Point defects in crystals that contain manganese: maximum atomic spin moment and gap between filled and empty levels

For 16 point defects in crystals that contain manganese, the table gives the maximum atomic spin moment and gap between filled and empty levels as calculated with r2SCAN in VASP. Before these calculations, the structures had been relaxed with another method, PBE.

| crystal | crystal structure | defect | max. spin moment of an atom (μB) | gap between filled and empty levels (eV) |
|---|---|---|---|---|
| MnCr2O4 | spinel | Cr-on-Mn antisite, cell of 28 atoms | 4.40 | 0.00 |
| Sc2MnSe4 | spinel | Sc vacancy, cell of 27 atoms | 4.31 | 0.00 |
| Rb3Mn2Cl7 | I4/mmm | Mn interstitial, cell of 25 atoms | 4.46 | 0.00 |
| CsMnI3 | P6_3/mmc | Mn vacancy, cell of 29 atoms | 4.44 | 0.20 |
| ZrMnO3 | R3c | Ga-doped, cell of 40 atoms | 4.46 | 0.05 |
| MgMn3F8 | Immm | O interstitial, cell of 25 atoms | 4.62 | 0.21 |
| MnAs2O6 | P-31m | Mn interstitial, cell of 28 atoms | 4.54 | 0.33 |
| MnNiO3 | R-3 | 25% Mg | 3.06 | 0.00 |
| Li2V3MnO8 | R3m | O vacancy (next to 1 Mn and 3 V), cell of 27 atoms | 4.34 | 0.14 |
| MnSnO3 | R-3 | Mn interstitial, cell of 41 atoms | 4.50 | 0.00 |
| NaMnO2 | C2/m | Pt-doped, cell of 32 atoms | 3.64 | 0.38 |
| TiMnO3 | R3c | Mn-on-Ti antisite, cell of 40 atoms | 4.42 | 0.43 |
| Rb2MnS2 | Ibam | 25% Ba | 4.01 | 0.18 |
| Li2MgMn3O8 | R-3m | Li vacancy, cell of 27 atoms | 2.90 | 0.00 |
| LiNbMnO4 | P4_322 | F-doped, cell of 28 atoms | 4.48 | 0.00 |
| Mn3O4 | I4_1/amd | Cd-doped, cell of 28 atoms | 4.43 | 0.66 |

Sorting by gap between filled and empty levels does not bring the maximum atomic spin moment into any recognisable order for this set.